Point defects in crystals that contain rhodium: distance to the site's neighbours, density of states near the Fermi level and change in volume per atom

For 6 point defects in crystals that contain rhodium we calculated the distance to the site's neighbours, density of states near the Fermi level and change in volume per atom with PBE in CP2K, and the table collects those values.

| crystal | crystal structure | defect | mean distance to neighbours (Å) | DOS within 0.4 eV of the Fermi level (states/eV per atom) | change in volume (%) |
|---|---|---|---|---|---|
| RhIrO4 | Pmn2_1 | 12.5% N | 1.9263 | 0.451 | 0.24 |
| RhRuO4 | P2_1/c | 6.25% As | 2.1644 | 0.589 | 3.90 |
| LaRh2B2C | I4/mmm | Lu-doped, cell of 30 atoms | 2.6320 | 0.360 | -1.57 |
| Al2RhRu | P4/mmm | 25% Au | 2.6852 | 0.230 | 1.73 |
| Pt2Rh | CdI2 type | 11.1% Pd, +1.5% biaxial strain in the (0001) plane | 2.7997 | 1.662 | 0.13 |
| ScRh3B | Pm-3m | 12.5% Ti | 2.8503 | 0.497 | -0.44 |

Density of states near the Fermi level and distance to the site's neighbours don't seem to be connected in any clear way for these crystals. Among these crystals, Pt2Rh with 11.1% Pd has the highest density of states near the Fermi level, 1.662 states/eV per atom, while Al2RhRu with 25% Au has the lowest, 0.230 states/eV per atom.